Using VASP at the r2SCAN+D4 level, we obtain the band gap, effective electron mass and formation energy of 10 crystals that contain bismuth, listed in the table.

| crystal | band gap (eV) | electron mass (mₑ) | formation energy (eV/atom) |
|---|---|---|---|
| InBiTe3 (R3m) | 0.37 | 0.2 | -0.32 |
| BiSb3Te6 (Pm) | 0.43 | 0.1 | -0.17 |
| BiSbTe3 (P2/m) | 0.51 | 0.1 | -0.20 |
| Bi4Te4SeS (P2/m) | 0.61 | 0.1 | -0.35 |
| Bi2Te3 (R-3m) | 0.74 | 0.1 | -0.27 |
| InBiS3 (R3m) | 1.51 | 0.3 | -0.62 |
| LiBiO2 (P4mm) | 1.82 | 0.9 | -1.59 |
| Mg3Bi2S2Cl8 (C2/m) | 2.25 | 1.0 | -1.41 |
| Zn3Bi2S2Cl8 (C2/m) | 3.04 | 0.8 | -1.09 |
| Cd3Bi2S2Cl8 (C2/m) | 3.04 | 0.8 | -1.09 |

In most cases a higher formation energy comes with a smaller band gap. A case that does not fit is the comparison of Zn3Bi2S2Cl8 (formation energy -1.09 eV/atom, band gap 3.04 eV) with LiBiO2 (formation energy -1.59 eV/atom, band gap 1.82 eV), where the higher formation energy is accompanied by a larger band gap. Grouping the 3 crystals that contain chlorine gives a mean band gap of 2.78 eV. Outside this group the mean is 0.86 eV.